## Computed net spin moments per atom of crystals that contain oxygen

Calculations with optB88-vdW in SIESTA gave net spin moments per atom for 6 crystals that contain oxygen. The table collects the results. Relaxation of the structures was done separately, with PBE. The mean atomic mass is taken from the formula, not from the calculations.

| crystal | structure | net moment per atom (μB) | mean atomic mass (u) |
|---|---|---|---|
| Sc2CoMoO6 | C2/m | 0.282 | 34.08 |
| Co3O4 | Fd-3m | 0.000 | 34.40 |
| Y3TiO6 | R3 | 0.100 | 41.06 |
| CrAgO2 | R-3m | 0.750 | 47.97 |
| VWO4 | I-4m2 | 0.416 | 49.80 |
| Sr2NiIrO6 | I4/m | 0.426 | 52.21 |

Of the crystals in the table, CrAgO2 has the largest net spin moment per atom, at 0.750 μB. The smallest net spin moment per atom belongs to Co3O4, at 0.000 μB. Crystals with a larger net spin moment per atom mostly have a higher mean atomic mass as well. The rule has exceptions. The tendency fails for Sc2CoMoO6 and Co3O4. The net spin moment per atom is 0.282 μB for Sc2CoMoO6 and 0.000 μB for Co3O4. The mean atomic mass is 34.08 u for Sc2CoMoO6 and 34.40 u for Co3O4, so that of Sc2CoMoO6 is lower.